This table holds 8 tellurium-doped crystals that contain iodine. For each one it gives the gap between filled and empty levels and change in volume per atom, as calculated with r2SCAN in VASP 6.6.1.

```
crystal	crystal structure	defect	gap between filled and empty levels (eV)	change in volume (%)
BiSeI	Pnma	Te-doped, cell of 24 atoms	0.59	-0.5
KIF4	I4/mcm	Te-doped, cell of 24 atoms	1.64	-0.4
NaCa2TlI6	Amm2	Te-doped, cell of 30 atoms	0.54	-0.2
CuI	zinc blende	Te-doped, cell of 32 atoms	0.00	-0.1
CsBa2PI2	P-6m2	Te-doped, cell of 24 atoms	0.00	0.0
RbKIBr	P4/mmm	Te-doped, cell of 32 atoms	0.65	0.3
Cs2IF	P4/mbm	Te-doped, cell of 32 atoms	1.14	0.5
AgI	I4/mmm	Te-doped, −0.8% biaxial strain in the (001) plane, cell of 32 atoms	0.00	0.7
```

In this table, the gap between filled and empty levels and the change in volume per atom show no clear relation.